**Films with (100) faces that contain tellurium: calculated minimum direct gap and electron affinity**

The table lists the minimum direct gap and electron affinity of 12 films with (100) faces that contain tellurium. We calculate all values with PBEsol in VASP.

| crystal | crystal structure | film | minimum direct gap (eV) | electron affinity (eV) |
|---|---|---|---|---|
| Hg5TeSe2S2(100) | Imm2 | 4.3 Å | 0.86 | 4.28 |
| SnPbTeSe(100) | P4/nmm | 4.4 Å | 1.18 | 3.59 |
| In2Te5(100) | I4/m | 8.0 Å | 1.23 | 4.14 |
| Te8Se(100) | C2 | 3.7 Å | 1.26 | 3.99 |
| LiHgTe(100) | Pnma | 7.8 Å | 0.83 | 4.00 |
| KAg2SbTe4(100) | I-42m | 14.6 Å | 0.54 | 3.65 |
| HgTe(100) | zinc blende | 6.9 Å | 0.74 | 4.15 |
| Hg5Te4S(100) | Imm2 | 4.5 Å | 1.30 | 3.81 |
| Cd2Hg3Te3Se2(100) | Imm2 | 6.8 Å | 0.81 | 4.21 |
| SnPb2Te2Se(100) | Imm2 | 8.9 Å | 0.41 | 3.94 |
| GaInTe5(100) | I-4 | 11.9 Å | 0.99 | 4.38 |
| Hg5TeSe4(100) | I-4m2 | 8.8 Å | 0.46 | 4.68 |

We find no clear trend linking the minimum direct gap to the electron affinity across these crystals. The largest electron affinity belongs to Hg5TeSe4(100) (4.68 eV) and the smallest electron affinity to SnPbTeSe(100) (3.59 eV).